## Results for crystals of space group P2/c: formation energy, volume per atom and maximum atomic spin moment

The table lists the formation energy, volume per atom and maximum atomic spin moment of 8 crystals of space group P2/c, calculated with PBE+U in VASP. Unlike the other columns, the mean atomic mass requires no calculation beyond the formula.

```
crystal,formation energy (eV/atom),mean atomic mass (u),volume per atom (Å³),max. spin moment of an atom (μB)
CsTiV2O7,-2.64,35.88,14.3,0.60
RbV2FeO7,-2.21,32.29,13.4,4.28
VCrAg2O4,-1.72,47.83,12.8,2.93
RbV2CrO7,-2.37,31.94,13.3,2.92
NaV2CrO7,-2.33,26.26,12.9,2.92
Cs2VFeF8,-3.04,43.72,17.5,4.43
KV2CrO7,-2.37,27.72,12.8,2.92
CsV2CrO7,-2.37,36.25,14.1,2.92
```

A higher formation energy tends to go with a smaller volume per atom in this table. Counter to this tendency, the volume per atom of RbV2FeO7 (13.4 Å³) is larger than that of KV2CrO7 (12.8 Å³), even though the formation energy of RbV2FeO7 is higher (−2.21 eV/atom vs −2.37 eV/atom).